For 7 crystals that contain vanadium, the following table gives the formation energy, volume per atom and maximum atomic spin moment. These values come from calculations with PBE+D3(BJ), carried out in the unnamed plane-wave code.

```
crystal          formation energy (eV/atom)  volume per atom (Å³)  max. spin moment of an atom (μB)
Ta3VTe8 (P3m1)                       −0.314                  25.0                              0.80
V2Te2SeS (P3m1)                      −0.563                  20.8                              0.73
VSn4S10 (C2/m)                       −0.573                  21.5                              0.91
Ta3VSe8 (P3m1)                       −0.778                  20.5                              0.85
Nb3VSe8 (P3m1)                       −0.814                  20.3                              0.83
NbVSe2S2 (P3m1)                      −0.919                  19.0                              0.73
Ta3VS8 (P3m1)                        −1.129                  17.9                              0.68
```

A general trend links the two properties, in that a higher formation energy usually comes with a larger volume per atom. V2Te2SeS and VSn4S10 run against this tendency. V2Te2SeS has the higher formation energy (−0.563 eV/atom against −0.573 eV/atom), while its volume per atom of 20.8 Å³ is smaller than the 21.5 Å³ of VSn4S10. Of all the crystals in the table, Ta3VTe8 has the highest formation energy, at −0.314 eV/atom, whereas Ta3VS8 has the lowest formation energy, at −1.129 eV/atom.